## Birefringence and transverse speed of sound across a set of crystals that contain niobium

We calculated the birefringence and transverse speed of sound of 10 crystals that contain niobium with PBEsol, using Quantum ESPRESSO 7.5. The results are shown in the table below.

| crystal | structure | birefringence, extraordinary less ordinary index | transverse speed of sound (km/s) |
|---|---|---|---|
| Li2NbAgS4 | P-42m | 0.30 | 1.778 |
| Li3NbS4 | P-43m | 0.00 | 1.882 |
| NbTlPt | half-Heusler | 0.00 | 2.017 |
| NbCu3Se4 | P-43m | 0.00 | 2.109 |
| NbRhPb | half-Heusler | 0.00 | 2.218 |
| NbCu3S4 | P-43m | 0.00 | 2.578 |
| LiNbO3 | R-3 | -0.42 | 2.985 |
| KNbO3 | R3m | -0.09 | 3.151 |
| NaNbO3 | R3c | -0.07 | 3.396 |
| LiNbO3 | R3c | -0.04 | 3.747 |

The crystal with the highest transverse speed of sound is LiNbO3 (R3c) (3.747 km/s), and the one with the lowest transverse speed of sound is Li2NbAgS4 (1.778 km/s). As a rule, crystals with a higher birefringence have a lower transverse speed of sound, though the rule does not hold in every case. We can see an exception when we compare LiNbO3 (R3c) with LiNbO3 (R-3). LiNbO3 (R3c) has the higher birefringence (-0.04 against -0.42), and yet its transverse speed of sound of 3.747 km/s is higher than the 2.985 km/s of LiNbO3 (R-3). If we pick out the 4 crystals that contain oxygen, their mean transverse speed of sound comes to 3.320 km/s. The others have a mean transverse speed of sound of 2.097 km/s.